## Results for crystals that contain aluminium: effective hole mass and effective electron mass

Below are effective hole mass and effective electron mass for 10 crystals that contain aluminium. All numbers come from our own vdW-DF-C09 calculations in SIESTA. Before these calculations, another method, PBE, relaxes the crystal structures.

| crystal | structure | hole mass (mₑ) | electron mass (mₑ) |
|---|---|---|---|
| La2LuAlO6 | Pm | 2.95 | 0.5 |
| Al5GaSb3As2P | Pm | 0.16 | 0.1 |
| Al5GaAs5P | Pm | 0.22 | 0.3 |
| Y2Al5BN8 | P3m1 | 0.89 | 0.3 |
| Al5GaSb5P | Pm | 0.15 | 0.1 |
| AlGaO3 | Cm | 4.04 | 0.3 |
| AlGaIn2O6 | P-6m2 | 1.80 | 0.2 |
| Al5GaSb4AsP | Pm | 0.16 | 0.1 |
| Al5GaSb2As3P | Pm | 0.18 | 0.1 |
| Al5GaInAs7 | Cm | 0.19 | 0.1 |

The effective hole mass spans from 0.15 mₑ for Al5GaSb5P to 4.04 mₑ for AlGaO3. The effective electron mass and the effective hole mass tend to rise together here: a larger effective electron mass usually comes with a larger effective hole mass. Al5GaAs5P and AlGaIn2O6 do not fit the tendency. With the larger effective electron mass (0.3 mₑ against 0.2 mₑ), Al5GaAs5P still has the smaller effective hole mass (0.22 mₑ against 1.80 mₑ). For the 3 entries that contain oxygen, the mean effective hole mass comes to 2.93 mₑ. The other entries give 0.28 mₑ.